For 10 crystals of space group R-3c, the lattice parameter c, band gap and volume per atom were calculated with r2SCAN+D3(BJ), using the unnamed code, and the results are collected in the table. Mean atomic masses were worked out from the formulas and do not depend on the method of calculation.

<table>
<tr><th>crystal</th><th>c (Å)</th><th>band gap (eV)</th><th>mean atomic mass (u)</th><th>volume per atom (Å³)</th></tr>
<tr><td>Al2O3</td><td>12.96</td><td>7.24</td><td>20</td><td>8.43</td></tr>
<tr><td>Sr3LiTaO6</td><td>11.12</td><td>4.36</td><td>50</td><td>13.94</td></tr>
<tr><td>Sr3LiNbO6</td><td>11.11</td><td>3.86</td><td>42</td><td>13.90</td></tr>
<tr><td>LiTaO3</td><td>13.65</td><td>3.81</td><td>47</td><td>10.50</td></tr>
<tr><td>AlInO3</td><td>12.78</td><td>2.85</td><td>38</td><td>9.82</td></tr>
<tr><td>ScInO3</td><td>13.98</td><td>2.57</td><td>42</td><td>12.20</td></tr>
<tr><td>GaInO3</td><td>13.11</td><td>2.20</td><td>47</td><td>10.63</td></tr>
<tr><td>TeO3</td><td>13.07</td><td>2.03</td><td>44</td><td>11.38</td></tr>
<tr><td>Mg3N2</td><td>14.18</td><td>1.91</td><td>20</td><td>11.76</td></tr>
<tr><td>Rh2O3</td><td>13.83</td><td>0.99</td><td>51</td><td>10.50</td></tr>
</table>

Sorting by volume per atom does not put the mean atomic mass values into any recognisable order. Of all crystals in the table, Sr3LiTaO6 has the largest volume per atom, at 13.94 Å³, and Al2O3 the smallest, at 8.43 Å³.